The calculations used PBEsol as implemented in VASP 6.6.1. They were carried out for 7 crystals that contain silver. The table gives the resulting density of states near the Fermi level, minimum optical phonon frequency and maximum zone-centre phonon frequency without LO shift. Unlike the other columns, the mean atomic mass is fixed by the formula.

```
crystal             DOS within 0.2 eV of the Fermi level (states/eV per atom)  min. optical phonon at Γ (cm⁻¹)  mean atomic mass (u)  max. phonon at Γ, no LO shift (cm⁻¹)
AgHgN (P-6m2)                                                            0.12                               54                107.49                                 595.4
NiAg (WC type)                                                           1.14                              100                 83.28                                 242.3
AgRe2 (Fmmm)                                                             0.62                              -64                160.10                                 210.3
InCuAg2 (I4/mmm)                                                         0.30                               86                 98.53                                 171.7
GaAg3 (Cu3Au type)                                                       0.31                               92                 98.33                                 170.5
Ag6Au (R-3)                                                              0.26                               84                120.60                                 163.3
Ag2AuSb (P-3m1)                                                          0.33                               41                133.62                                 162.2
```

No crystal in the table exceeds the density of states near the Fermi level of NiAg, which is 1.14 states/eV per atom. None falls below that of AgHgN, which is 0.12 states/eV per atom. The minimum optical phonon frequencies and the densities of states near the Fermi level of these crystals appear unrelated. The phonon table lists imaginary frequencies as negative numbers. Each such entry shows that the structure is not stable in this form.